Listed below are the volume per atom and density of 15 crystals of four elements, as calculated using r2SCAN and the unnamed code. Unlike the other columns, the mean atomic mass is determined by the formula alone and is not a result of the calculations.

| crystal | volume per atom (Å³) | density (g/cm³) | mean atomic mass (u) |
|---|---|---|---|
| Ti2VWO8 (Cmmm) | 10.66 | 6.0 | 38 |
| Cu2AuPd6Sn3 (Pmmm) | 15.85 | 11.5 | 110 |
| Cd3Ni2Ag2Sn3 (Pm) | 19.80 | 8.6 | 103 |
| SrTi2PbO6 (I-42m) | 12.05 | 6.7 | 49 |
| Ga5AsP3N (Imm2) | 18.63 | 4.7 | 53 |
| Ti3MoCN (Imm2) | 12.78 | 5.8 | 44 |
| Y4Pt4GeSn3 (P-43m) | 23.64 | 9.2 | 130 |
| CdGeSbP (R3m) | 27.36 | 5.1 | 84 |
| ZnSnBiP (I2_12_12_1) | 28.03 | 6.3 | 106 |
| VWSn2S8 (C2/m) | 22.21 | 4.5 | 61 |
| BaSrHf2O6 (Pmm2) | 14.27 | 7.9 | 68 |
| BePbAsP (R3m) | 22.44 | 6.0 | 81 |
| Ge2BiSbTe5 (Cm) | 32.93 | 6.2 | 124 |
| BaPdSiGe2 (I4mm) | 21.08 | 6.6 | 83 |
| HfTi2SnO8 (I-4) | 10.63 | 6.8 | 43 |

The data suggest that the volume per atom is generally larger in crystals whose mean atomic mass is higher. An exception is Cu2AuPd6Sn3: its mean atomic mass (110 u) is higher than that of BePbAsP (81 u), yet its volume per atom (15.85 Å³) is smaller than that of BePbAsP (22.44 Å³). The largest volume per atom in the table is that of Ge2BiSbTe5, at 32.93 Å³, whereas HfTi2SnO8, at 10.63 Å³, has the smallest.